## Table of volume per atom and Poisson's ratio for crystals of space group Pmmm

Here are 8 crystals of space group Pmmm with their volume per atom and Poisson's ratio, calculated with PET-OMat-S using UPET 0.3.1.

| crystal | volume per atom (Å³) | Poisson's ratio |
|---|---|---|
| CdSnS2 | 22.9 | 0.3272 |
| ZrTiSiGe | 17.2 | 0.3818 |
| Ti2V2PdSi3 | 13.9 | 0.3260 |
| FeNiPt2 | 13.2 | 0.2521 |
| MnAlNiIr | 13.1 | 0.3427 |
| Co2NiPd | 12.1 | 0.3007 |
| TiTa2NbO8 | 11.9 | 0.2939 |
| TiCrCN | 9.5 | 0.2415 |

Of all the crystals here, CdSnS2 has the largest volume per atom (22.9 Å³) and TiCrCN the smallest (9.5 Å³). Crystals with a larger volume per atom mostly have a higher Poisson's ratio as well, though not in every case. Ti2V2PdSi3 doesn't follow this. Its volume per atom is larger than that of MnAlNiIr (13.9 Å³ against 13.1 Å³), yet its Poisson's ratio, 0.3260, is lower than the 0.3427 of MnAlNiIr. Take FeNiPt2 and MnAlNiIr. Their volume per atom is almost equal (13.2 Å³ against 13.1 Å³), while their Poisson's ratio differs clearly (0.2521 against 0.3427).